The table below lists the density and volume per atom of 9 crystals of space group P6_3/mmc, as calculated with r2SCAN in VASP. It should be stated that the mean atomic mass follows from the formula alone and is not a calculated quantity.

| crystal | density (g/cm³) | mean atomic mass (u) | volume per atom (Å³) |
|---|---|---|---|
| ZrAl2 | 4.6 | 48 | 17.550 |
| Li3Sb | 3.0 | 36 | 19.851 |
| Li3Bi | 4.8 | 57 | 19.858 |
| NaS | 2.1 | 28 | 21.753 |
| InTlS2 | 6.6 | 96 | 24.173 |
| BaPdSe3 | 6.1 | 96 | 26.248 |
| ScSb | 4.4 | 83 | 31.524 |
| BaMg2 | 3.0 | 62 | 33.791 |
| Cs3Bi | 4.6 | 152 | 54.936 |

Crystals with a larger volume per atom tend to have a higher mean atomic mass as well, although the relation is not strict. The comparison of BaMg2 with InTlS2 runs against this tendency. Although the volume per atom of BaMg2 is larger, at 33.791 Å³ compared with 24.173 Å³, its mean atomic mass of 62 u is lower than the 96 u of InTlS2. A similar departure is observed when NaS is compared with ZrAl2. The volume per atom is larger for NaS (21.753 Å³) than for ZrAl2 (17.550 Å³), whereas the mean atomic mass of NaS (28 u) is lower than that of ZrAl2 (48 u). Of the crystals in the table, Cs3Bi has the largest volume per atom, at 54.936 Å³, and ZrAl2 the smallest, at 17.550 Å³.